## Crystals that contain zinc: minimum direct gap, density and mean nearest-neighbour distance

The table lists the minimum direct gap, density and mean nearest-neighbour distance of 18 crystals that contain zinc, which we calculate with LDA in CP2K. The column for mean atomic mass follows directly from each formula and involves no calculation of the crystal.

| crystal | structure | mean atomic mass (u) | minimum direct gap (eV) | density (g/cm³) | mean nearest-neighbour distance (Å) |
|---|---|---|---|---|---|
| ZnSe | zinc blende | 72 | 1.21 | 5.5 | 2.4201 |
| MgZn2O3 | I-4m2 | 34 | 1.36 | 4.9 | 1.9592 |
| CdZnS2 | P-4m2 | 60 | 1.26 | 4.7 | 2.3626 |
| Zn2SeS | Cm | 60 | 1.57 | 5.0 | 2.3330 |
| MgZn3O4 | R3m | 36 | 1.01 | 5.1 | 1.9546 |
| Mg3ZnO4 | Cmmm | 25 | 3.25 | 4.5 | 2.0934 |
| KZnSb | P6_3mc | 75 | 0.34 | 3.8 | 2.8494 |
| ZnAg2SnS4 | I-4 | 66 | 0.37 | 5.1 | 2.3603 |
| ZnCd3Te4 | P3m1 | 114 | 0.69 | 5.9 | 2.7246 |
| Mg5ZnO6 | C2/m | 24 | 3.53 | 4.2 | 2.0937 |
| Mg3ZnS4 | R-3m | 33 | 1.82 | 3.3 | 2.5493 |
| MgZnO2 | Pmc2_1 | 30 | 1.95 | 4.3 | 1.9565 |
| ZnO | rock salt | 41 | 2.53 | 7.1 | 2.1151 |
| Zn3CdTe2Se2 | Pm | 90 | 0.59 | 5.8 | 2.4984 |
| ZnTe | P6_422 | 96 | 0.58 | 6.5 | 2.6475 |
| MgZn2O3 | P6_3mc | 34 | 1.28 | 4.8 | 1.9579 |
| Zn2Cd2SeS3 | P3m1 | 66 | 0.57 | 5.0 | 2.3861 |
| Mg5ZnO6 | Cmmm | 24 | 3.86 | 4.2 | 2.0963 |

Where the mean atomic mass is higher, the mean nearest-neighbour distance is usually larger too. MgZn3O4 and Mg5ZnO6 (Cmmm) run against this tendency: MgZn3O4 has the higher mean atomic mass of the two (36 u against 24 u), yet its mean nearest-neighbour distance, 1.9546 Å, is smaller than that of Mg5ZnO6 (Cmmm), 2.0963 Å. The mean nearest-neighbour distance reaches its maximum for KZnSb (2.8494 Å) and its minimum for MgZn3O4 (1.9546 Å). With LDA, volumes usually come out slightly small, and densities slightly large as a result.